## Computed electron affinity, ionisation energy, band gap and mean nearest-neighbour distance for films with (001) faces

The table lists electron affinity, ionisation energy, band gap and mean nearest-neighbour distance for 17 films with (001) faces. We compute all values with r2SCAN in VASP.

```
crystal         crystal structure                    film  electron affinity (eV)  ionisation energy (eV)  band gap (eV)  mean nearest-neighbour distance (Å)
TiO2(001)                  P2_1/c                   7.5 Å                    4.74                    8.04           3.30                                1.833
ZrO2(001)                  P2_1/c                   5.2 Å                    3.00                    7.40           4.40                                1.991
NaF(001)                rock salt                  11.4 Å                    0.53                    7.19           6.66                                2.283
PbF2(001)                P4_12_12                  10.0 Å                    2.19                    6.64           4.45                                2.318
SnO2(001)                   Fd-3m                   9.0 Å                    4.91                    6.52           1.61                                2.071
Na3SbS4(001)                I-43m                  17.8 Å                    3.97                    6.47           2.50                                2.561
MgTi2O5(001)                 Cmcm                  15.0 Å                    3.65                    6.34           2.69                                1.860
BaMoS4(001)                I4_1/a                   8.1 Å                    4.41                    6.04           1.63                                2.346
CsI(001)                        –  8 Å, Cs at the surface                    1.00                    5.65           4.65                                3.822
MgO(001)                rock salt                  10.4 Å                    1.15                    5.45           4.29                                2.091
BaCeO3(001)                  Pnma                   9.3 Å                    3.12                    5.30           2.18                                2.273
CaSe(001)               rock salt                   5.9 Å                    2.19                    5.13           2.94                                2.924
Na4ZnCdS4(001)               I222                  21.8 Å                    2.33                    5.05           2.71                                2.549
AlN(001)                rock salt                  18.2 Å                    0.99                    4.86           3.87                                2.011
CdSb(001)                    Pbca                   8.5 Å                    3.69                    4.73           1.04                                2.806
Cu2S(001)                P4_32_12                  13.0 Å                    3.39                    4.59           1.21                                2.237
ZrTiO4(001)                  P2_1                  10.3 Å                    1.37                    4.43           3.05                                1.970
```

The table shows the electron affinity mostly running against the band gap: larger band gap, smaller electron affinity. Not every pair follows the pattern. For TiO2(001) and BaCeO3(001), the band gaps are 3.30 eV and 2.18 eV, so TiO2(001) has the larger band gap, yet the electron affinities are 4.74 eV and 3.12 eV, and the electron affinity of TiO2(001) is the larger one.